## Calculated density and volume per atom of crystals with the hcp structure

Take 6 crystals with the hcp structure. Their density and volume per atom, as listed below, were obtained from PBEsol+rVV10 calculations in Quantum ESPRESSO.

```
crystal  density (g/cm³)  volume per atom (Å³)
In                  7.85                 24.28
Ag                 11.18                 16.02
Ir                 23.01                 13.87
Rh                 12.84                 13.31
V                   6.48                 13.06
Co                  9.60                 10.19
```

Does the density follow the volume per atom? In this table, not in any clear way. Density equals mean atomic mass over volume per atom. If the mass is in u and the volume in Å³, the factor 1.6605 converts the ratio to g/cm³. In the table, In has the largest volume per atom. That value is 24.28 Å³. At the other end sits Co, with 10.19 Å³.